**Basal-plane thermal expansion coefficient at 300 K, elastic constant C13 and Young's modulus across crystals of space group P6_3mc**

For this table we took 6 crystals of space group P6_3mc and ran PET-OMAD-S calculations in UPET 0.3.1 to get their basal-plane thermal expansion coefficient at 300 K, elastic constant C13 and Young's modulus.

| crystal | basal-plane thermal expansion coefficient at 300 K (×10⁻⁶/K) | C13 (GPa) | Young's modulus (GPa) |
|---|---|---|---|
| KSnBi | 4.23 | 11.85 | 27.9 |
| KSnAs | 5.34 | 16.73 | 38.6 |
| ZnS | 6.75 | 43.62 | 89.4 |
| KSnSb | 11.21 | 13.92 | 31.8 |
| NaSnP | 18.01 | 15.62 | 45.0 |
| KSnP | 28.49 | 16.86 | 43.7 |

As a tendency rather than a strict rule, the crystals with the higher Young's moduli also had the higher elastic constants C13. Take NaSnP and KSnAs. NaSnP had a higher Young's modulus (45.0 GPa vs. 38.6 GPa) but a lower elastic constant C13 (15.62 GPa vs. 16.73 GPa), which went against the trend. Looking down the Young's modulus column, ZnS came out on top with 89.4 GPa, while KSnBi was at the other end with 27.9 GPa. In the series KSnP 43.7 GPa, KSnAs 38.6 GPa, KSnSb 31.8 GPa, KSnBi 27.9 GPa, where only one element changed down a group, the Young's modulus went down each time.